Table of effective electron mass, effective hole mass and band gap: crystals of space group Imm2

Below are 6 crystals of space group Imm2. Their effective electron mass, effective hole mass and band gap come from WC calculations run in SIESTA 5.4.2. All structures used here come from an earlier relaxation with r2SCAN. Band gaps calculated with WC are usually smaller than measured ones.

```json
[
  {"crystal": "Lu4Cu4Se7S", "electron mass (mₑ)": 0.251, "hole mass (mₑ)": 1.2, "band gap (eV)": 1.3},
  {"crystal": "Sc4Cu4Se7S", "electron mass (mₑ)": 1.239, "hole mass (mₑ)": 1.2, "band gap (eV)": 1.2},
  {"crystal": "Ga5As3P2", "electron mass (mₑ)": 0.060, "hole mass (mₑ)": 0.1, "band gap (eV)": 1.0},
  {"crystal": "Al4Cu4Se7S", "electron mass (mₑ)": 0.142, "hole mass (mₑ)": 0.4, "band gap (eV)": 0.9},
  {"crystal": "B3SbAs2", "electron mass (mₑ)": 0.282, "hole mass (mₑ)": 0.2, "band gap (eV)": 0.9},
  {"crystal": "AlGaInAs3", "electron mass (mₑ)": 0.039, "hole mass (mₑ)": 0.1, "band gap (eV)": 0.5}
]
```

- The effective hole mass and the effective electron mass tend to go together. A larger effective hole mass usually comes with a larger effective electron mass.
- Lu4Cu4Se7S and B3SbAs2 go the other way. Although the effective hole mass of Lu4Cu4Se7S is larger (1.2 mₑ versus 0.2 mₑ), its effective electron mass of 0.251 mₑ is smaller than the 0.282 mₑ found for B3SbAs2.
- The 3 crystals that contain sulfur have a mean effective hole mass of 0.9 mₑ, the others one of 0.1 mₑ.